We calculated the band gaps of 16 crystals that contain thallium with PBEsol in ABINIT and give the results in the table. Mean atomic masses are given for comparison. They follow from the formula and are not an output of the calculations.

| crystal | band gap (eV) | mean atomic mass (u) |
|---|---|---|
| Ti3TlN (Pm-3m) | 0.000 | 72.40 |
| GaTlAsP (Pmm2) | 0.000 | 95.00 |
| GaTlAsP (P222_1) | 0.000 | 95.00 |
| AlTlPN (Pmc2_1) | 0.000 | 69.09 |
| GaTlAsP (P3m1) | 0.000 | 95.00 |
| GaTlAsP (Ima2) | 0.000 | 95.00 |
| TlSb2P3 (P-6m2) | 0.000 | 90.14 |
| TlBiTeSe (R3m) | 0.186 | 154.98 |
| AlGaTlP3 (Imm2) | 0.833 | 65.67 |
| Tl4Br3Cl (Pm-3m) | 1.717 | 136.59 |
| TlCl (CsCl type) | 1.801 | 119.91 |
| Tl2BrCl (P4/mmm) | 1.806 | 131.03 |
| Tl4BrCl3 (Pm-3m) | 1.921 | 125.47 |
| TlCl (rock salt) | 2.070 | 119.91 |
| AlTlF4 (I4/mcm) | 4.119 | 51.23 |
| AlTlF4 (P4/mmm) | 4.153 | 51.23 |

The mean band gap is 0.119 eV for the 7 crystals that contain phosphorus and 1.975 eV for those that do not. Sorted by band gap, the crystals show no clear pattern in their mean atomic masses. Measured band gaps are usually larger than those calculated with PBEsol.